Calculated outward shift of the neighbours, defect formation energy and maximum shift of a host atom of point defects in crystals that contain indium

I ran PBEsol calculations in GPAW for 11 point defects in crystals that contain indium, and the table below gives the outward shift of the neighbours, defect formation energy and maximum shift of a host atom that came out of them.

| crystal | crystal structure | defect | mean outward shift of neighbours (Å) | defect formation energy (eV) | max. shift of a host atom (Å) |
|---|---|---|---|---|---|
| Ga5InAs6 | Pmm2 | As vacancy (site 3 of 4), cell of 23 atoms | -0.246 | 2.6 | 0.95 |
| Al5InAs5P | Cm | As vacancy (site 1 of 5), cell of 35 atoms | -0.257 | 3.4 | 0.77 |
| GaIn2Se4 | – | In vacancy (4-fold site), sheet, cell of 27 atoms | -0.425 | -0.4 | 0.68 |
| Ga3In2As5 | Imm2 | In vacancy, cell of 29 atoms | -0.419 | 3.0 | 0.50 |
| KGa2In2 | I4/mmm | K-on-In antisite, cell of 25 atoms | 0.240 | 1.2 | 0.30 |
| In2AsP | Pm | P-on-In antisite (site 6 of 6), cell of 24 atoms | -0.137 | 1.9 | 0.22 |
| InCuSe2 | I-42d | Cu-on-In antisite, cell of 32 atoms | -0.194 | 1.1 | 0.20 |
| GaInAs2 | R3m | Ga-on-In antisite, cell of 28 atoms | -0.125 | -0.3 | 0.13 |
| Y3InP4 | Pm-3m | P vacancy (next to 2 In and 4 Y), cell of 31 atoms | 0.083 | 1.6 | 0.11 |
| Y3InC | Pm-3m | Y-on-In antisite, cell of 35 atoms | 0.060 | 3.8 | 0.08 |
| Nb6InSn | Pm-3 | In-on-Sn antisite, cell of 32 atoms | 0.012 | 0.8 | 0.01 |

The maximum shift of a host atom and the outward shift of the neighbours broadly run against each other here, so that a larger maximum shift of a host atom usually comes with a smaller outward shift of the neighbours. The K-on-In antisite in KGa2In2 and the Ga-on-In antisite in GaInAs2 go against the trend. With a maximum shift of a host atom of 0.30 Å, the K-on-In antisite in KGa2In2 lies above the Ga-on-In antisite in GaInAs2 at 0.13 Å, while its outward shift of the neighbours is larger, at 0.240 Å against -0.125 Å. The outward shift of the neighbours ranges from -0.425 Å for the In vacancy in GaIn2Se4 up to 0.240 Å for the K-on-In antisite in KGa2In2. Among the crystals that contain arsenic, of which there are 5, the mean outward shift of the neighbours comes to -0.237 Å. The other crystals have a mean of -0.037 Å. All defects here are neutral, with energies given for atoms exchanged with the pure elements.